### Mean nearest-neighbour distance and work function across films with (311) faces

The table lists 8 films with (311) faces with their mean nearest-neighbour distance and work function. I calculated all values with r2SCAN in the unnamed code.

```
crystal          crystal structure                     film  mean nearest-neighbour distance (Å)  work function (eV)
Pt(311)                        fcc                    7.1 Å                                 2.67               5.711
Ir(311)                        fcc                    6.9 Å                                 2.59               5.272
NiSi2(311)                fluorite                    4.9 Å                                 2.28               4.879
Pd(311)                        fcc                   10.5 Å                                 2.70               4.868
Al2Ni9Si16(311)                  –  15 Å, Al at the surface                                 2.28               4.787
Ni9Si16Ge2(311)                  –  15 Å, Ge at the surface                                 2.29               4.761
Ni9Si16Sn2(311)                  –  15 Å, Sn at the surface                                 2.29               4.404
Ag(311)                        fcc                    4.9 Å                                 2.79               4.171
```

Sorting by work function does not bring the mean nearest-neighbour distance into any recognisable order.